# Distance to the site's neighbours, maximum gap near the Fermi level and change in volume per atom for sulfur-doped crystals

The distance to the site's neighbours, maximum gap near the Fermi level and change in volume per atom below were calculated for 13 sulfur-doped crystals with PBEsol, using VASP.

```
crystal     crystal structure                                                               defect  mean distance to neighbours (Å)  max. gap near the Fermi level (eV)  change in volume (%)
BAs               zinc blende                                            S-doped, cell of 32 atoms                             2.00                                1.17                −1.147
ZnSiN2                   P3m1  S-doped, +3.6% biaxial strain in the (0001) plane, cell of 36 atoms                             2.10                                0.37                 1.380
Si3Ge3N8                   C2                                            S-doped, cell of 28 atoms                             2.19                                2.02                 5.011
GaN               zinc blende                                            S-doped, cell of 32 atoms                             2.29                                1.44                 4.516
Al6P5N                   P31m                                            S-doped, cell of 36 atoms                             2.39                                1.53                −0.146
Sc5InN6                  Cmmm                                            S-doped, cell of 24 atoms                             2.44                                0.36                 4.315
Zn4CdSe5                  R3m                                            S-doped, cell of 30 atoms                             2.45                                0.98                −0.880
Ga5InAs3P3                 Pm                                            S-doped, cell of 24 atoms                             2.51                                0.35                 1.489
YScInN3                 P-3m1                                            S-doped, cell of 36 atoms                             2.54                                1.10                 2.741
CdSe                 wurtzite                                            S-doped, cell of 36 atoms                             2.54                                0.55                −0.701
SrZnPF                 P4/nmm                                            S-doped, cell of 32 atoms                             2.55                                0.82                 0.374
MgSc2Se4             I4_1/amd                                            S-doped, cell of 28 atoms                             2.56                                1.00                −0.907
Ca2TeSe                P4/mmm                                            S-doped, cell of 32 atoms                             2.97                                1.39                −0.606
```

Of all entries, S-doped Si3Ge3N8 has the largest maximum gap near the Fermi level (2.02 eV) and S-doped Ga5InAs3P3 the smallest (0.35 eV). The maximum gap near the Fermi level does not follow the distance to the site's neighbours in any clear way. Averaged over the 3 crystals that contain indium, the maximum gap near the Fermi level is 0.60 eV. Over the remaining crystals it is 1.13 eV.